For 12 point defects in crystals that contain magnesium I calculated the maximum gap near the Fermi level and maximum atomic spin moment with LDA, using GPAW 26.7.0. The results are in the table.

```
crystal    crystal structure                                      defect  max. gap near the Fermi level (eV)  max. spin moment of an atom (μB)
Mg2Zn3O5                  Cm                  Mn-doped, cell of 30 atoms                                0.89                              4.11
Mg3MnTe4               P-4m2            H interstitial, cell of 33 atoms                                0.96                              3.86
Mg3Zn5O8                Amm2                                      10% Ni                                0.49                              1.49
Mg4I3Br5                   –                              11.1% S, sheet                                3.52                              0.34
Mg3SeS2                 P3m1                  As-doped, cell of 24 atoms                                1.94                              0.25
MgZn2O3                   Cm  Zn vacancy (site 2 of 4), cell of 23 atoms                                1.68                              0.23
MgGeN2                Pna2_1                                     12.5% C                                2.21                              0.22
MgZnSe2                  R3m                  Bi-doped, cell of 28 atoms                                0.60                              0.22
MgZnSi2O6                 R3                  Sb-doped, cell of 40 atoms                                2.66                              0.21
Mg2NbAlO6                 R3                  Si-doped, cell of 40 atoms                                3.74                              0.21
MgSiO3                  Pnma                Mg vacancy, cell of 39 atoms                                6.05                              0.16
MgZnGe2O6                 R3                  In-doped, cell of 40 atoms                                2.84                              0.06
```

- Mn-doped Mg2Zn3O5 has the largest maximum atomic spin moment in the table, 4.11 μB, and In-doped MgZnGe2O6 has the smallest maximum atomic spin moment, 0.06 μB.
- As a rule in this table, a larger maximum gap near the Fermi level goes together with a smaller maximum atomic spin moment.
- I note Mg4I3Br5 with 11.1% S against Bi-doped MgZnSe2 as an exception: the maximum gap near the Fermi level is 3.52 eV vs. 0.60 eV, so the maximum gap near the Fermi level of Mg4I3Br5 with 11.1% S is larger, while its maximum atomic spin moment, 0.34 μB, is larger than the 0.22 μB I get for Bi-doped MgZnSe2.
- I see the same break in the pattern for Mn-doped Mg2Zn3O5 compared with Mg3Zn5O8 with 10% Ni. Mn-doped Mg2Zn3O5 has a larger maximum gap near the Fermi level, 0.89 eV to 0.49 eV, while its maximum atomic spin moment (4.11 μB) is larger than that of Mg3Zn5O8 with 10% Ni (1.49 μB).